**Lattice parameter a and Fermi velocity in crystals with the rock-salt structure**

For 10 crystals with the rock-salt structure, the table gives the lattice parameter a and Fermi velocity as calculated with r2SCAN in VASP 6.6.1. The mean atomic mass does not come from the calculations. It follows from the formula.

```
crystal	a (Å)	mean Fermi velocity (×10⁵ m/s)	mean atomic mass (u)
VC	4.149	4.9	31.48
MoN	4.330	6.0	54.98
TbN	4.900	1.5	86.47
AgF	4.919	1.5	63.43
MoP	4.939	3.9	63.46
ScSe	5.468	6.6	61.96
ErS	5.522	0.7	99.66
ScTe	5.893	5.6	86.28
YHg	6.118	4.2	144.75
HoBi	6.327	1.1	186.95
```

On the whole, the crystals with the larger lattice parameter a also have the higher mean atomic mass. The tendency fails for ScSe against TbN: the lattice parameter a of ScSe is larger (5.468 Å versus 4.900 Å), and still its mean atomic mass is lower (61.96 u versus 86.47 u).